**Comparison of band gap and electron affinity across sheets that contain selenium**

For 10 sheets that contain selenium, the band gap and electron affinity were calculated with HSE06+D3, using VASP 6.6.1, and the results are collected in the following table.

| crystal | form | band gap (eV) | electron affinity (eV) |
|---|---|---|---|
| ZrSn3Se8 | 2 layers | 0.8 | 5.648 |
| Hf2TiSe4S2 | single layer | 1.0 | 5.096 |
| HfSe2 | 2 layers | 1.2 | 4.892 |
| Sb2Te2Se | 2 layers | 0.7 | 4.371 |
| AlIn2Se3 | 2 layers | 2.4 | 3.849 |
| BiSe2 | 3 layers | 1.4 | 3.796 |
| SbSe2 | single layer | 1.7 | 3.786 |
| Al2Se5 | 2 layers | 2.3 | 3.650 |
| Ga2Se5 | single layer | 2.3 | 3.647 |
| MgPSe3 | single layer | 3.1 | 3.494 |

Of the crystals listed, MgPSe3 has the largest band gap (3.1 eV), while Sb2Te2Se has the smallest band gap (0.7 eV). If the crystals are compared pairwise, the one with the larger electron affinity mostly has the smaller band gap. An exception to this is found in Hf2TiSe4S2 and Sb2Te2Se. The electron affinity of Hf2TiSe4S2 is larger (5.096 eV against 4.371 eV), yet its band gap is larger, at 1.0 eV compared with 0.7 eV. Although the electron affinity is almost equal for AlIn2Se3 (3.849 eV) and BiSe2 (3.796 eV), a clear difference in band gap is found, 2.4 eV compared with 1.4 eV.